### Calculated minimum direct gaps of crystals of two elements

Calculations with VASP 6.6.1 at the LDA level have now been completed for 11 crystals of two elements, and the table gives their minimum direct gaps. All structures come from an earlier relaxation with r2SCAN. As for the mean atomic mass, it is given by the formula rather than computed.

| crystal | mean atomic mass (u) | minimum direct gap (eV) |
|---|---|---|
| SiGe2 (I4_1/amd) | 57.8 | 0.460 |
| Ge3N4 (P6_3/m) | 39.1 | 2.212 |
| V2O5 (Pmmn) | 26.0 | 1.882 |
| PbF2 (Pnma) | 81.7 | 4.377 |
| BeSe (zinc blende) | 44.0 | 4.125 |
| SiO2 (I4/mmm) | 20.0 | 5.322 |
| ZrO2 (I4_1/amd) | 41.1 | 4.030 |
| RbCl (rock salt) | 60.5 | 4.513 |
| Ga2Se3 (Cc) | 75.3 | 0.981 |
| Si5Ge3 (Cmm2) | 44.8 | 0.330 |
| PbCl2 (Pnma) | 92.7 | 3.729 |

The largest minimum direct gap in the table belongs to SiO2, at 5.322 eV, and the smallest to Si5Ge3, at 0.330 eV. Here, mean atomic mass seems unrelated to minimum direct gap. Averaged over the 3 crystals that contain germanium, the minimum direct gap is 1.001 eV, compared with 3.620 eV for all others.